The table below lists the volume per atom and formation energy of 8 crystals that contain gold, all calculated with r2SCAN in VASP 6.6.1.

```
crystal,volume per atom (Å³),formation energy (eV/atom)
Ni3AuSn4 (Pmma),18.4,-0.1825
Li2AuSn (F-43m),17.0,-0.5576
InNi3Au3Sn (Pmm2),17.1,0.1836
MgAlAu2 (P6_3/mmc),17.8,-0.5448
AuPd2Sn (Heusler),16.9,-0.3640
NaSr2AuO4 (P4/mmm),14.8,-2.0357
In3AuP2Te2 (P-4m2),29.4,-0.3081
InAuO2 (R-3m),14.8,-1.1963
```

A higher formation energy mostly goes together with a larger volume per atom in this table, although some crystals depart from this. The tendency does not hold for InNi3Au3Sn and In3AuP2Te2. Here the crystal with the higher formation energy, InNi3Au3Sn (0.1836 eV/atom against -0.3081 eV/atom), has the smaller volume per atom: 17.1 Å³ against 29.4 Å³.